Below are minimum direct gaps for 15 crystals that contain gallium. The values were computed with AM05, using Quantum ESPRESSO 7.5. The calculations use structures relaxed earlier with PBEsol. Unlike the other values, the mean atomic mass is not computed. It is derived from the formula.

```
crystal	mean atomic mass (u)	minimum direct gap (eV)
AlGa4P5 (R3m)	46.07	1.75
Al2GaP3 (Cc)	36.10	1.86
GaP (zinc blende)	50.35	1.82
Ga3SbAsP (Cm)	72.80	0.35
GaInCdO4 (R3m)	51.56	0.68
GaIn2N3 (Immm)	56.90	0.39
Al2Ga2InAs5 (R3m)	68.28	0.26
LuAlGa2O6 (R3)	43.74	3.75
AlGa5N6 (Cm)	38.30	2.22
YGaInN3 (Cm)	52.58	1.85
GaP (R-3m)	50.35	1.18
AlGa2InO6 (R3)	37.72	2.71
YScGaN3 (Cm)	40.93	0.85
ScGa2InO6 (R3)	39.52	2.99
Al2GaInN4 (P-42m)	36.82	1.85
```

The largest minimum direct gap belongs to LuAlGa2O6, at 3.75 eV. The smallest belongs to Al2Ga2InAs5, at 0.26 eV. The table shows a tendency toward a smaller minimum direct gap in crystals with a higher mean atomic mass.

One exception: LuAlGa2O6, with mean atomic mass 43.74 u, has a minimum direct gap of 3.75 eV, while Al2GaInN4, with mean atomic mass 36.82 u, has 1.85 eV. So LuAlGa2O6 has the higher mean atomic mass but its minimum direct gap is larger. Of the crystals listed, 4 contain oxygen. Their mean minimum direct gap is 2.53 eV, against 1.31 eV for the others.